This table holds calculated maximum gap near the Fermi level, distance to the site's neighbours and maximum atomic spin moment for 12 point defects in crystals that contain silicon. The method was HSE06, run in the unnamed plane-wave code.

```json
[
  {"crystal": "SiO2", "crystal structure": "P4_12_12", "defect": "6.25% C", "max. gap near the Fermi level (eV)": 4.1, "mean distance to neighbours (Å)": 1.81, "max. spin moment of an atom (μB)": 1.035},
  {"crystal": "HfSiO4", "crystal structure": "I4_1/amd", "defect": "25% V", "max. gap near the Fermi level (eV)": 3.2, "mean distance to neighbours (Å)": 2.11, "max. spin moment of an atom (μB)": 0.978},
  {"crystal": "In2Si2O7", "crystal structure": "C2/m", "defect": "Ge-doped, cell of 33 atoms", "max. gap near the Fermi level (eV)": 2.6, "mean distance to neighbours (Å)": 2.11, "max. spin moment of an atom (μB)": 0.280},
  {"crystal": "BaSi2", "crystal structure": "Pnma", "defect": "F-doped, cell of 24 atoms", "max. gap near the Fermi level (eV)": 0.6, "mean distance to neighbours (Å)": 2.57, "max. spin moment of an atom (μB)": 0.177},
  {"crystal": "ZnCu2SiS4", "crystal structure": "Pmn2_1", "defect": "In-doped, cell of 32 atoms", "max. gap near the Fermi level (eV)": 1.0, "mean distance to neighbours (Å)": 2.64, "max. spin moment of an atom (μB)": 0.261},
  {"crystal": "MgSiN2", "crystal structure": "Pna2_1", "defect": "Ge-doped, cell of 32 atoms", "max. gap near the Fermi level (eV)": 2.0, "mean distance to neighbours (Å)": 2.22, "max. spin moment of an atom (μB)": 0.235},
  {"crystal": "ZnAg2SiTe4", "crystal structure": "I-4", "defect": "Bi-doped, cell of 40 atoms", "max. gap near the Fermi level (eV)": 0.9, "mean distance to neighbours (Å)": 2.93, "max. spin moment of an atom (μB)": 0.122},
  {"crystal": "SiN2", "crystal structure": "Pa-3", "defect": "Zn-doped, cell of 48 atoms", "max. gap near the Fermi level (eV)": 5.1, "mean distance to neighbours (Å)": 2.00, "max. spin moment of an atom (μB)": 0.192},
  {"crystal": "Y2Si2O7", "crystal structure": "C2/m", "defect": "V-doped, cell of 33 atoms", "max. gap near the Fermi level (eV)": 3.0, "mean distance to neighbours (Å)": 1.77, "max. spin moment of an atom (μB)": 0.780},
  {"crystal": "Cu2SiS3", "crystal structure": "Cmc2_1", "defect": "Zn-doped, cell of 36 atoms", "max. gap near the Fermi level (eV)": 1.1, "mean distance to neighbours (Å)": 2.36, "max. spin moment of an atom (μB)": 0.200},
  {"crystal": "Si3N4", "crystal structure": "P31c", "defect": "Ag-doped, cell of 56 atoms", "max. gap near the Fermi level (eV)": 3.7, "mean distance to neighbours (Å)": 2.03, "max. spin moment of an atom (μB)": 0.330},
  {"crystal": "SiS2", "crystal structure": "I-42d", "defect": "Sb-doped, cell of 24 atoms", "max. gap near the Fermi level (eV)": 1.5, "mean distance to neighbours (Å)": 2.49, "max. spin moment of an atom (μB)": 0.134}
]
```

In maximum gap near the Fermi level, Zn-doped SiN2 leads the table with 5.1 eV. F-doped BaSi2 comes last with 0.6 eV. The maximum gap near the Fermi level tends to fall as the distance to the site's neighbours rises. It is mostly smaller where the distance to the site's neighbours is larger. Check Zn-doped SiN2 and V-doped Y2Si2O7 for yourself. Zn-doped SiN2 has the larger distance to the site's neighbours (2.00 Å, against 1.77 Å for V-doped Y2Si2O7), yet its maximum gap near the Fermi level (5.1 eV) is larger than that of V-doped Y2Si2O7 (3.0 eV). Averaged over the 3 crystals that contain nitrogen, the maximum gap near the Fermi level is 3.6 eV. Averaged over the others, it is 2.0 eV.